Calculations with HSE06 in the unnamed code supplied the band gaps for the 13 crystals that contain tellurium listed here. The atomic positions and cell shapes come from a prior relaxation at the r2SCAN level. The mean atomic mass in the table is not a result of the calculations. It follows directly from the chemical formula.

| crystal | mean atomic mass (u) | band gap (eV) |
|---|---|---|
| AlAgTe2 (I-42d) | 98 | 2.07 |
| Zn6Te3Se2S (P3m1) | 80 | 1.44 |
| Zn5Te4Se (R3m) | 92 | 1.66 |
| Ba2MgTeO6 (Fm-3m) | 52 | 3.94 |
| CdTe (NiAs type) | 120 | 0.00 |
| GaAgTe2 (I-42d) | 108 | 1.18 |
| ZnTe (P6_422) | 96 | 1.33 |
| Zn2CdTe2Se (Cm) | 96 | 1.66 |
| CuPbTe2 (P4/nmm) | 131 | 0.00 |
| La4TeSO4 (Cmmm) | 78 | 3.27 |
| Tl2GeTe (I-42d) | 152 | 0.00 |
| Y5AuTe4 (I4/m) | 115 | 0.00 |
| GaInTe2 (I222) | 110 | 0.48 |

Where the band gap is larger, the mean atomic mass is generally lower. The tendency does not hold everywhere. For AlAgTe2, the band gap is 2.07 eV, above the 1.44 eV of Zn6Te3Se2S, but the mean atomic mass of AlAgTe2, 98 u, is higher than that of Zn6Te3Se2S, 80 u.